The minimum direct gaps of crystals of space group Pmm2 from calculation

Below are the minimum direct gaps of 16 crystals of space group Pmm2, obtained from HSE06 calculations in VASP. Geometries come from a separate, earlier relaxation with PBEsol. The mean atomic mass is not a calculated result but follows directly from the chemical formula.

```json
[
  {"crystal": "KLaTi2O6", "mean atomic mass (u)": 37.0, "minimum direct gap (eV)": 3.53},
  {"crystal": "ZrTiGe2O6", "mean atomic mass (u)": 38.0, "minimum direct gap (eV)": 3.17},
  {"crystal": "Ca2ScTaO6", "mean atomic mass (u)": 40.2, "minimum direct gap (eV)": 4.44},
  {"crystal": "TaVO5", "mean atomic mass (u)": 44.6, "minimum direct gap (eV)": 2.56},
  {"crystal": "BaTi2SnO6", "mean atomic mass (u)": 44.8, "minimum direct gap (eV)": 2.34},
  {"crystal": "SrCaHfTiO6", "mean atomic mass (u)": 45.0, "minimum direct gap (eV)": 4.54},
  {"crystal": "ScNbPb2O6", "mean atomic mass (u)": 64.8, "minimum direct gap (eV)": 3.49},
  {"crystal": "Sr2TaBiO6", "mean atomic mass (u)": 66.1, "minimum direct gap (eV)": 3.08},
  {"crystal": "Al3GaSb2As2", "mean atomic mass (u)": 68.0, "minimum direct gap (eV)": 1.28},
  {"crystal": "Ga4SbAs2P", "mean atomic mass (u)": 72.7, "minimum direct gap (eV)": 1.12},
  {"crystal": "Mg3CdTe3Se", "mean atomic mass (u)": 80.9, "minimum direct gap (eV)": 2.58},
  {"crystal": "BaCaPI", "mean atomic mass (u)": 83.8, "minimum direct gap (eV)": 1.76},
  {"crystal": "AlGaBiP", "mean atomic mass (u)": 84.2, "minimum direct gap (eV)": 0.37},
  {"crystal": "ZnHgSeS", "mean atomic mass (u)": 94.3, "minimum direct gap (eV)": 1.15},
  {"crystal": "AlGa2InSb4", "mean atomic mass (u)": 96.0, "minimum direct gap (eV)": 0.97},
  {"crystal": "ZnCdTeSe", "mean atomic mass (u)": 96.1, "minimum direct gap (eV)": 1.53}
]
```

Ordered by minimum direct gap, the crystals fall roughly into the reverse order of mean atomic mass. One departure from this trend concerns SrCaHfTiO6 and ZrTiGe2O6. Although the minimum direct gap of SrCaHfTiO6 is larger (4.54 eV versus 3.17 eV), its mean atomic mass is higher (45.0 u versus 38.0 u).

Comparing ScNbPb2O6 with TaVO5 gives a further deviation, since ScNbPb2O6 combines the larger minimum direct gap (3.49 eV, against 2.56 eV for TaVO5) with the higher mean atomic mass (64.8 u, against 44.6 u). Among these crystals, the minimum direct gap is largest for SrCaHfTiO6 (4.54 eV) and smallest for AlGaBiP (0.37 eV). TaVO5 and Mg3CdTe3Se have nearly the same minimum direct gap, 2.56 eV and 2.58 eV, but clearly different values of mean atomic mass, 44.6 u and 80.9 u.